**Crystals that contain potassium and their calculated maximum zone-centre phonon frequency without LO shift and volume per atom**

The table below lists the maximum zone-centre phonon frequency without LO shift and volume per atom of 20 crystals that contain potassium, calculated at the PET-OMat-S level with UPET.

\begin{tabular}{lrr}
\hline
crystal & max. phonon at Γ, no LO shift (cm⁻¹) & volume per atom (Å³) \\
\hline
K3In3Bi2 (P-6m2) & 148.44 & 39.470 \\
K2Hg3Ge2Te8 (C2) & 224.11 & 38.906 \\
K4CdP2 (R-3m) & 324.74 & 36.842 \\
CsKAu2 (P4/mmm) & 115.52 & 36.588 \\
K3Ag3Bi2 (P-6m2) & 192.91 & 33.104 \\
KLaCl4 (R-3m) & 232.72 & 31.000 \\
RbKNaInCl6 (F-43m) & 285.00 & 29.642 \\
KIn2SbC (P4mm) & 349.67 & 28.692 \\
RbKHo2S4 (C2/m) & 267.82 & 26.716 \\
KAgCl2 (P-3m1) & 168.40 & 26.645 \\
KLi2Sb (Heusler) & 240.65 & 23.475 \\
KIrS2 (P-3m1) & 338.64 & 20.773 \\
KCuTeN2 (P-4m2) & 333.22 & 19.877 \\
KLi2CuS2 (P-6m2) & 371.93 & 18.561 \\
KMoO4 (I4\_1/a) & 798.84 & 17.169 \\
KV2SbO8 (R-3) & 995.20 & 16.820 \\
KNaCr2F8 (Immm) & 572.69 & 15.273 \\
KBaTa2O6 (Fm-3m) & 793.54 & 13.591 \\
KSbN2O8 (R-3) & 1319.19 & 12.320 \\
K2LiFeH6 (P4/mmm) & 1649.85 & 11.926 \\
\hline
\end{tabular}

In general, a higher maximum zone-centre phonon frequency without LO shift goes along with a smaller volume per atom in this set. This trend does not hold for every pair, however. Of K4CdP2 and KAgCl2, K4CdP2 has the higher maximum zone-centre phonon frequency without LO shift (324.74 cm⁻¹ against 168.40 cm⁻¹), yet its volume per atom (36.842 Å³) is larger than that of KAgCl2 (26.645 Å³).

The 4 crystals that contain oxygen have a mean maximum zone-centre phonon frequency without LO shift of 976.69 cm⁻¹, while the remaining ones average 363.52 cm⁻¹. The maximum zone-centre phonon frequency without LO shift is highest for K2LiFeH6 (1649.85 cm⁻¹) and lowest for CsKAu2 (115.52 cm⁻¹).